All density and volume per atom values for the 13 crystals of space group Fm-3m that contain copper below were calculated in the unnamed plane-wave code at the PBE level.

```
crystal    density (g/cm³)  volume per atom (Å³)
CuW3                  16.7                  15.3
Ta3Cu                 14.9                  16.9
Cu3Hg                 11.3                  14.4
Cu8H                   8.6                  10.9
Cu6Ru                  8.4                  13.6
Cu                     7.4                  14.3
CuSn3                  7.3                  23.9
AlCu6                  7.2                  13.4
CuH3                   5.2                   5.4
Rb2FeCuF6              4.3                  15.6
Sc3Cu                  4.0                  20.5
Al7Cu                  3.3                  15.8
Ca7CuF16               3.3                  13.6
```

No evident connection between the density and the volume per atom emerges from these data. All densities here follow from the relation density = mean atomic mass / volume per atom, where a mass in u and a volume in Å³ give g/cm³ once the ratio is multiplied by 1.6605.